### Summary of density of states near the Fermi level, net spin moment per atom and work function in films that contain manganese

The table lists the density of states near the Fermi level, net spin moment per atom and work function of 10 films that contain manganese, calculated with WC in GPAW. Prior to these calculations, each structure was relaxed using PBEsol.

| crystal | crystal structure | film | DOS within 0.2 eV of the Fermi level (states/eV per atom) | net moment per atom (μB) | work function (eV) |
|---|---|---|---|---|---|
| MnAl2Cu(110) | P4/mmm | 7.9 Å | 0.569 | 0.6 | 4.64 |
| Y2Mn2AlSb(010) | Amm2 | 7.9 Å | 0.847 | 0.8 | 3.43 |
| BaMn2P2(101) | – | 7 Å, P at the surface | 0.782 | 0.8 | 3.97 |
| MnSi(001) | P2_13 | 4.5 Å | 0.628 | 1.1 | 4.45 |
| MnP(100) | Pnma | 5.1 Å | 0.738 | 1.1 | 4.92 |
| MnFeSeS(11-20) | R3m | 5.2 Å | 0.758 | 1.3 | 4.36 |
| MnZn(110) | CsCl type | 8.3 Å | 0.935 | 1.6 | 4.72 |
| MnCoNiPd(110) | Pmm2 | 8.5 Å | 0.980 | 1.6 | 4.85 |
| MnFe3(110) | P4/mmm | 7.8 Å | 1.184 | 2.0 | 4.98 |
| MnFe5(100) | C2/m | 3.4 Å | 1.406 | 2.4 | 4.10 |

Looking across the table, net spin moment per atom and density of states near the Fermi level mostly move together, a larger net spin moment per atom usually meaning a higher density of states near the Fermi level. Despite a net spin moment per atom of 1.1 μB, larger than the 0.8 μB of Y2Mn2AlSb(010), MnSi(001) has a density of states near the Fermi level of 0.628 states/eV per atom, which is lower than the 0.847 states/eV per atom of Y2Mn2AlSb(010). In this set, the net spin moment per atom is largest for MnFe5(100) (2.4 μB) and smallest for MnAl2Cu(110) (0.6 μB). Mean net spin moment per atom: 1.9 μB for the 3 crystals that contain iron, 1.1 μB for the others.